For 13 crystals of three elements, the density and volume per atom were calculated with MACE-MPA-0 using MACE 0.3.16, and the results are given in the following table. The mean atomic mass did not come from the calculations. It was obtained directly from the formula of each crystal.

```
crystal,structure,density (g/cm³),mean atomic mass (u),volume per atom (Å³)
MnAl3O6,R3,4.20,23.19,9.16
Ta3Co7Mo3,R3m,12.15,95.63,13.06
Li2GaPd,F-43m,5.55,47.51,14.23
Zr5CuPb3,P6_3/mcm,9.44,126.81,22.30
SrCu7O12,Im-3,5.95,36.22,10.12
In2TlP3,P3m1,5.38,87.82,27.11
VWAs2,P-3m1,10.29,96.16,15.52
LaCoO3,cubic perovskite,6.98,49.17,11.70
InCd2Pd,F-43m,9.31,111.52,19.88
LuYTl6,P4/mmm,11.52,186.27,26.86
CeClO,P4/nmm,5.64,63.86,18.79
Zn8Se3S5,P3m1,4.44,57.52,21.52
Ba2PbAs2,Cmc2_1,5.97,126.34,35.13
```

On the whole, where the volume per atom was larger, the mean atomic mass was higher too. Compared with InCd2Pd, In2TlP3 had a larger volume per atom, 27.11 Å³ against 19.88 Å³, and yet a lower mean atomic mass, 87.82 u against 111.52 u, contrary to the tendency.

Zn8Se3S5 and Ta3Co7Mo3 formed another exception. Even though Zn8Se3S5 showed a larger volume per atom than Ta3Co7Mo3 (21.52 Å³ and 13.06 Å³), the mean atomic mass calculated for Zn8Se3S5, 57.52 u, was lower than the 95.63 u calculated for Ta3Co7Mo3. Averaged over the 4 crystals that contain oxygen, the volume per atom was 12.44 Å³, and over the remaining ones 21.73 Å³.